**Crystals of space group I-42d compared by minimum direct gaps**

Here we compare minimum direct gaps for 7 crystals of space group I-42d. The values come from calculations with PBEsol+D3(BJ), run in GPAW. All structures come from an earlier relaxation with PBEsol. The calculations do not give the mean atomic mass. It follows directly from the formula.

| crystal | mean atomic mass (u) | minimum direct gap (eV) |
|---|---|---|
| SiS2 | 30.74 | 2.990 |
| CaGeN2 | 35.18 | 2.802 |
| GeS2 | 45.58 | 2.604 |
| LiInSe2 | 69.93 | 1.629 |
| MgSiAs2 | 50.56 | 1.111 |
| GaCuS2 | 49.35 | 0.842 |
| GaCuTe2 | 97.12 | 0.370 |

Look at minimum direct gap and mean atomic mass side by side. A larger minimum direct gap usually comes with a lower mean atomic mass. Take LiInSe2 and GaCuS2. LiInSe2 has the larger minimum direct gap, 1.629 eV against 0.842 eV. But its mean atomic mass is higher, 69.93 u against 49.35 u. Of all the crystals here, SiS2 has the largest minimum direct gap. Its value is 2.990 eV. The smallest minimum direct gap is that of GaCuTe2, 0.370 eV.